I ran r2SCAN calculations in VASP 6.6.1 for 9 crystals of four elements. The table gives their longitudinal speed of sound, mean nearest-neighbour distance and Poisson's ratio.

| crystal | longitudinal speed of sound (km/s) | mean nearest-neighbour distance (Å) | Poisson's ratio |
|---|---|---|---|
| Al3GaSbAs3 (R3m) | 5.42 | 2.495 | 0.2493 |
| Pb4Te2SeS (Pmmm) | 3.27 | 3.145 | 0.2545 |
| KHf2BiO6 (P4/mmm) | 5.98 | 2.200 | 0.2790 |
| InBSbN (P3m1) | 5.12 | 1.901 | 0.2809 |
| MgGeAsP (I2_12_12_1) | 5.50 | 2.416 | 0.2882 |
| Al2CuAsSe2 (I-4m2) | 5.21 | 2.423 | 0.2950 |
| AlCd2AgTe4 (I-42m) | 3.43 | 2.707 | 0.3398 |
| Au2HgSiTe4 (I-42m) | 3.10 | 2.644 | 0.3606 |
| InAgTeSe (I2_12_12_1) | 3.32 | 2.683 | 0.3620 |

For mean nearest-neighbour distance, Pb4Te2SeS is at the top with 3.145 Å. InBSbN is at the bottom with 1.901 Å. Mean nearest-neighbour distance and longitudinal speed of sound mostly move in opposite directions. Where the mean nearest-neighbour distance is larger, the longitudinal speed of sound is usually lower. Against this, Al3GaSbAs3 has a larger mean nearest-neighbour distance than InBSbN (2.495 Å against 1.901 Å). Its longitudinal speed of sound, 5.42 km/s, is higher than that of InBSbN, 5.12 km/s.